# Computed values of elastic constant C44, estimated Vickers hardness and formation energy for crystals that contain indium

Calculations with MACE-MPA-0 in MACE 0.3.16 yield the elastic constant C44, estimated Vickers hardness and formation energy of 6 crystals that contain indium, which the table collects.

| crystal | structure | C44 (GPa) | estimated Vickers hardness (GPa) | formation energy (eV/atom) |
|---|---|---|---|---|
| GaInP2 | P3m1 | 28.8 | 4.8 | -0.293 |
| AlGaIn2P4 | P-42m | 49.5 | 5.8 | -0.366 |
| AlGaIn2Sb4 | R3m | 17.4 | 3.1 | -0.124 |
| GaIn2As2P | I-4m2 | 38.4 | 3.9 | -0.266 |
| In8AsP7 | R3 | 27.3 | 3.9 | -0.089 |
| AlIn2As3 | I-4m2 | 35.9 | 3.6 | -0.305 |

Of the crystals in the table, In8AsP7 has the highest formation energy, -0.089 eV/atom, and AlGaIn2P4 the lowest formation energy, -0.366 eV/atom. Crystals with a higher elastic constant C44 tend to have a lower formation energy, though not without exception. GaIn2As2P and GaInP2 go against this tendency: GaIn2As2P has the higher elastic constant C44 of the two (38.4 GPa against 28.8 GPa), yet its formation energy, -0.266 eV/atom, is higher than that of GaInP2, -0.293 eV/atom.